This table collects 9 crystals that contain selenium. Their volume per atom and density were calculated with VASP 6.6.1 at the rev-vdW-DF2 level. Mean atomic masses are taken from the formulas and are not part of the calculated output.

| crystal | mean atomic mass (u) | volume per atom (Å³) | density (g/cm³) |
|---|---|---|---|
| ZrSe3 (P2_1/m) | 82.03 | 23.9 | 5.7 |
| GaSe (P6_3/mmc) | 74.35 | 25.1 | 4.9 |
| InSe (P-6m2) | 96.90 | 29.8 | 5.4 |
| GaAgSe2 (I-42d) | 83.88 | 25.2 | 5.5 |
| HgSe (P3_121) | 139.78 | 24.0 | 9.7 |
| ZrSe2 (CdI2 type) | 83.06 | 25.2 | 5.5 |
| TiSe (P4/nmm) | 63.42 | 22.9 | 4.6 |
| PbSe (rock salt) | 143.09 | 29.4 | 8.1 |
| HgSe (zinc blende) | 139.78 | 30.1 | 7.7 |

Of all entries, TiSe has the smallest volume per atom and HgSe (zinc blende) the largest, at 22.9 Å³ and 30.1 Å³ respectively. Looking at volume per atom and mean atomic mass side by side, most crystals with a larger volume per atom also show a higher mean atomic mass. One exception is GaAgSe2. Its volume per atom is larger than that of HgSe (P3_121) (25.2 Å³ against 24.0 Å³), yet its mean atomic mass is lower (83.88 u against 139.78 u).